Here we look at 7 films with (110) faces. For each one, the table gives the ionisation energy and minimum direct gap, calculated with TPSS using VASP. The crystal structures themselves come from an earlier relaxation with r2SCAN, a separate method.

| crystal | crystal structure | film | ionisation energy (eV) | minimum direct gap (eV) |
|---|---|---|---|---|
| InN(110) | zinc blende | 16.1 Å | 5.0 | 0.3 |
| InSb(110) | zinc blende | 11.7 Å | 4.5 | 0.7 |
| ZnO(110) | zinc blende | 8.0 Å | 5.8 | 1.3 |
| LiInO2(110) | I4_1/amd | 9.2 Å | 5.4 | 1.8 |
| ZnF2(110) | rutile | 13.6 Å | 8.2 | 3.4 |
| NaI(110) | rock salt | 11.3 Å | 5.6 | 3.5 |
| Na2PtH6(110) | Fm-3m | 10.2 Å | 6.4 | 4.1 |

There is a tendency here: a larger minimum direct gap usually goes along with a higher ionisation energy. InSb(110) and InN(110) go against this. With 0.7 eV, InSb(110) has the larger minimum direct gap (for InN(110) it is 0.3 eV), but the ionisation energy of InSb(110), 4.5 eV, is lower than that of InN(110), 5.0 eV. On average, the ionisation energy is 5.0 eV for the 3 crystals that contain indium and 6.5 eV for the remaining ones.